Calculated effective electron mass and effective hole mass for crystals of space group P-4m2

Here are 8 crystals of space group P-4m2 with their effective electron mass and effective hole mass. The values come from PBEsol calculations run in VASP.

```
crystal,electron mass (mₑ),hole mass (mₑ)
ScAlAs2,0.46,0.84
AlGaIn2P4,0.12,0.21
GaAlAs2,0.07,0.16
PtSnS4,0.55,0.93
Zn2TeSe,0.09,0.19
Hf4SiGeSn2O16,0.47,1.47
GaInAsP,0.03,0.07
Zr3GeO8,0.35,1.28
```

Effective hole mass and effective electron mass tend to move together here. The crystals with a larger effective hole mass mostly show a larger effective electron mass. Compare Hf4SiGeSn2O16 and PtSnS4: Hf4SiGeSn2O16 has an effective hole mass of 1.47 mₑ and PtSnS4 one of 0.93 mₑ, so Hf4SiGeSn2O16 has the larger effective hole mass. Its effective electron mass is smaller, though: 0.47 mₑ for Hf4SiGeSn2O16, 0.55 mₑ for PtSnS4. PtSnS4 has the largest effective electron mass in the table at 0.55 mₑ, and GaInAsP the smallest at 0.03 mₑ.